For 7 crystals that contain tungsten, the band gap, shear modulus and elastic constant C13 were calculated with rVV10 using the unnamed plane-wave code. The results are collected in the following table.

| crystal | band gap (eV) | shear modulus (GPa) | C13 (GPa) |
|---|---|---|---|
| TaWSe4 (P-3m1) | 0.00 | 27 | 11.98 |
| NbWTe4 (P-6m2) | 0.00 | 23 | 16.56 |
| WMoTe2S2 (P-6m2) | 0.00 | 29 | 13.45 |
| W3MoO8 (P-6m2) | 0.25 | 59 | 14.42 |
| W4Te7Se (P3m1) | 0.50 | 29 | 14.17 |
| WMoS4 (P-3m1) | 0.82 | 37 | 12.94 |
| WMoS4 (P-6m2) | 0.85 | 37 | 12.93 |

Averaged over the 3 crystals that contain sulfur, the band gap is 0.56 eV. For the others, the average is 0.19 eV. There is a general tendency for the band gap to be larger in crystals with a higher shear modulus. Not every pair follows the trend, however. W3MoO8 has a higher shear modulus than WMoS4 (P-3m1), with 59 GPa compared with 37 GPa, but its band gap of 0.25 eV is smaller than the 0.82 eV of WMoS4 (P-3m1).